Collected here are the volume per atom, density and minimum direct gap of 18 crystals of space group P-3m1. None of the values is taken from experiment, since each was obtained in a PBE+D3(BJ) calculation with GPAW.

| crystal | volume per atom (Å³) | density (g/cm³) | minimum direct gap (eV) |
|---|---|---|---|
| Li2Mg2Pb2O5 | 11.833 | 7.1 | 0.55 |
| Zn2Al2S5 | 17.036 | 3.7 | 0.83 |
| CaMg2Sb2 | 27.322 | 4.0 | 1.48 |
| CaMg2Bi2 | 29.126 | 5.8 | 0.71 |
| MgAl2C2 | 11.258 | 3.0 | 3.00 |
| Al2Se3 | 21.328 | 4.5 | 1.13 |
| ZrHf4Se10 | 24.264 | 7.3 | 1.01 |
| Hf3SnSe8 | 24.798 | 7.2 | 0.96 |
| ZrHf2S6 | 21.659 | 5.5 | 1.43 |
| WTeS | 20.562 | 9.2 | 1.53 |
| ZnCd2I6 | 34.197 | 5.7 | 1.97 |
| CdI2 | 35.462 | 5.7 | 2.31 |
| Sc2SeS2 | 26.974 | 2.9 | 1.57 |
| BaMg2P2 | 24.366 | 3.4 | 1.72 |
| ZrSn3Se8 | 25.221 | 5.9 | 0.76 |
| Mg3H4Se5 | 17.972 | 3.6 | 2.50 |
| Sn3Se4S2 | 24.435 | 5.6 | 0.85 |
| CdH2O2 | 9.970 | 4.9 | 2.06 |

The values of volume per atom give no useful indication of the density within this set of crystals. To obtain the density in g/cm³, the mean atomic mass in u is divided by the volume per atom in Å³, and the quotient is multiplied by 1.6605. The mean volume per atom amounts to 16.541 Å³ among the 3 crystals that contain aluminium and to 23.877 Å³ among the remaining ones.